Crystals of space group R-3: birefringence and band gap

Below are the birefringence and band gap of 8 crystals of space group R-3, all computed with PBE+D3(BJ) using VASP.

```
crystal	birefringence, extraordinary less ordinary index	band gap (eV)
BiI3	-0.256	2.4
LaI3	-0.101	2.8
SbCl3	-0.252	3.4
PI3	-0.316	1.9
SbBr3	-0.307	2.3
AsI3	-0.455	2.0
SbI3	-0.338	2.0
YI3	-0.116	2.6
```

Crystals with a larger band gap mostly have a higher birefringence as well. AsI3 goes against this: its band gap is larger than that of PI3 (2.0 eV against 1.9 eV), yet its birefringence is lower (-0.455 against -0.316). SbCl3 tops the table in band gap with 3.4 eV, while PI3 is at the bottom with 1.9 eV. Down the group, the band gap falls step by step: SbCl3 3.4 eV, SbBr3 2.3 eV, SbI3 2.0 eV.